## Computed values: elastic constant C44, longitudinal speed of sound and elastic constant C11 of crystals of space group P4/nmm

The table covers 9 crystals of space group P4/nmm. Its columns give the elastic constant C44, longitudinal speed of sound and elastic constant C11, computed with PET-OMAD-S in UPET. The mean atomic mass is not a calculated result. It follows directly from the formula.

```
crystal	C44 (GPa)	longitudinal speed of sound (km/s)	C11 (GPa)	mean atomic mass (u)
NaMgBi	11	2.922	55	85.42
NaMgSb	12	3.697	61	56.35
NaMgAs	14	4.386	72	40.74
CaZnSbF	21	3.917	108	61.55
AgMo	47	4.654	238	101.91
WO3	58	6.576	333	57.96
ZrVN	106	7.326	360	52.06
HfTiN2	107	6.654	468	63.59
VRuN	120	7.452	493	55.34
```

The longitudinal speed of sound ranges from 2.922 km/s for NaMgBi to 7.452 km/s for VRuN. On the whole, a crystal with a higher elastic constant C44 also has a higher longitudinal speed of sound. This is a tendency, not a law. CaZnSbF and NaMgAs break the pattern. With 21 GPa against 14 GPa, CaZnSbF has the higher elastic constant C44. Its longitudinal speed of sound of 3.917 km/s is lower than the 4.386 km/s of NaMgAs. Going down a group gives a clean trend here: NaMgAs 4.386 km/s, NaMgSb 3.697 km/s, NaMgBi 2.922 km/s. The longitudinal speed of sound decreases each time.